## Distance to the site's neighbours and change in volume per atom for a set of point defects in crystals that contain germanium

Listed below are the calculated distance to the site's neighbours and change in volume per atom of 6 point defects in crystals that contain germanium. The calculations were done with PBEsol in the unnamed code.

| crystal | crystal structure | defect | mean distance to neighbours (Å) | change in volume (%) |
|---|---|---|---|---|
| Ge | P6_3/mmc | P-doped, cell of 32 atoms | 2.44 | -0.1 |
| Zr5Ge3 | P6_3/mcm | 5% Ta | 3.19 | -0.9 |
| Ni4Pt4Si5Ge3 | Pm | Fe-doped, cell of 32 atoms | 2.54 | -0.3 |
| Ti2SiGe | P2/m | Ga-doped, +1.5% biaxial strain in the (001) plane, cell of 24 atoms | 2.79 | -0.2 |
| GeO2 | rutile | Te-doped, cell of 24 atoms | 2.10 | 6.8 |
| FeCo2Ge | Heusler | 12.5% Ni | 2.50 | -0.4 |

At the two ends of the range in change in volume per atom are Te-doped GeO2, with 6.8 %, and Zr5Ge3 with 5% Ta, with -0.9 %. In most cases, a larger distance to the site's neighbours goes together with a smaller change in volume per atom. The trend does not hold for Ga-doped Ti2SiGe and FeCo2Ge with 12.5% Ni. Although Ga-doped Ti2SiGe has the larger distance to the site's neighbours of the two (2.79 Å against 2.50 Å), its change in volume per atom is larger than that of FeCo2Ge with 12.5% Ni (-0.2 % against -0.4 %).